Below you'll find 6 crystals of space group Pmmm with their net spin moments per atom. These are calculated values. The method was PBE, run in VASP 6.6.1. I took structures that had already been relaxed with PBEsol. The mean atomic mass was not calculated. It is read off from the formula of each crystal.

```json
[
  {"crystal": "MnHgTe2", "net moment per atom (μB)": 0.000, "mean atomic mass (u)": 128},
  {"crystal": "Mn2Ni3Pt3", "net moment per atom (μB)": 1.153, "mean atomic mass (u)": 109},
  {"crystal": "Fe3CoNi8", "net moment per atom (μB)": 1.214, "mean atomic mass (u)": 58},
  {"crystal": "MnFe2Ni3", "net moment per atom (μB)": 1.382, "mean atomic mass (u)": 57},
  {"crystal": "HfNbVIrO8", "net moment per atom (μB)": 0.101, "mean atomic mass (u)": 54},
  {"crystal": "Ti2NbVS8", "net moment per atom (μB)": 0.071, "mean atomic mass (u)": 41}
]
```

For net spin moment per atom, MnFe2Ni3 is at the top with 1.382 μB. MnHgTe2 is at the bottom with 0.000 μB. I see no clear relation between mean atomic mass and net spin moment per atom in this table. 3 crystals in the table contain nickel. Their mean net spin moment per atom is 1.250 μB, against 0.057 μB for the others.